**Selenium vacancies in crystals that contain selenium and their outward shift of the neighbours, gap between filled and empty levels and defect formation energy**

I ran r2SCAN calculations in the unnamed code for 10 selenium vacancies in crystals that contain selenium. The table gives their outward shift of the neighbours, gap between filled and empty levels and defect formation energy.

| crystal | crystal structure | defect | mean outward shift of neighbours (Å) | gap between filled and empty levels (eV) | defect formation energy (eV) |
|---|---|---|---|---|---|
| MgCdSe2 | R3m | Se vacancy (next to 3 Cd and 1 Mg), cell of 27 atoms | -0.328 | 2.098 | 3.13 |
| Cd6Se5S | R3 | Se vacancy (site 2 of 3), cell of 23 atoms | -0.316 | 1.532 | 3.13 |
| TaCu3Se4 | P-43m | Se vacancy, cell of 31 atoms | -0.241 | 1.517 | 4.08 |
| Zn2Cd3TeSe4 | Imm2 | Se vacancy (next to 3 Cd and 1 Zn), cell of 29 atoms | -0.332 | 1.311 | 2.90 |
| ZnCd5Se3S3 | P3m1 | Se vacancy (site 2 of 3), cell of 47 atoms | -0.463 | 1.276 | 2.96 |
| MgZn6Te2Se5 | R3m | Se vacancy (site 5 of 5), cell of 41 atoms | -0.265 | 0.668 | 4.06 |
| ZnCdTeSe | Cm | Se vacancy (next to 3 Cd and 1 Zn), cell of 23 atoms | -0.213 | 0.612 | 2.93 |
| MgSn2Pb2Se5 | Imm2 | Se vacancy (next to 4 Pb and 2 Sn), cell of 29 atoms | -0.130 | 0.532 | 2.24 |
| Tl3AsSe3 | R3m | Se vacancy, cell of 27 atoms | -0.145 | 0.521 | 1.59 |
| VSeO4 | P2_1/c | Se vacancy, cell of 47 atoms | 0.128 | 0.175 | 0.88 |

Crystals with a larger gap between filled and empty levels mostly have a higher defect formation energy as well. It is a tendency, not a strict rule. The Se vacancy in MgCdSe2 and the Se vacancy in TaCu3Se4 go against this. The Se vacancy in MgCdSe2 has the larger gap between filled and empty levels, 2.098 eV against 1.517 eV. Yet its defect formation energy is lower, 3.13 eV against 4.08 eV. Likewise, the Se vacancy in Zn2Cd3TeSe4 and the Se vacancy in MgZn6Te2Se5 do not follow it. For gap between filled and empty levels, the Se vacancy in Zn2Cd3TeSe4 comes out at 1.311 eV and the Se vacancy in MgZn6Te2Se5 at 0.668 eV, so the Se vacancy in Zn2Cd3TeSe4 has the larger gap between filled and empty levels. For defect formation energy, the Se vacancy in Zn2Cd3TeSe4 gives 2.90 eV and the Se vacancy in MgZn6Te2Se5 gives 4.06 eV, so the defect formation energy of the Se vacancy in Zn2Cd3TeSe4 is lower. The mean gap between filled and empty levels is 1.366 eV for the 5 crystals that contain cadmium. It is 0.683 eV for all others. The gap between filled and empty levels of the Se vacancy in MgCdSe2 is the largest here, 2.098 eV. The gap between filled and empty levels of the Se vacancy in VSeO4 is the smallest, 0.175 eV. The defects are neutral. Their energies are for atoms exchanged with the pure elements.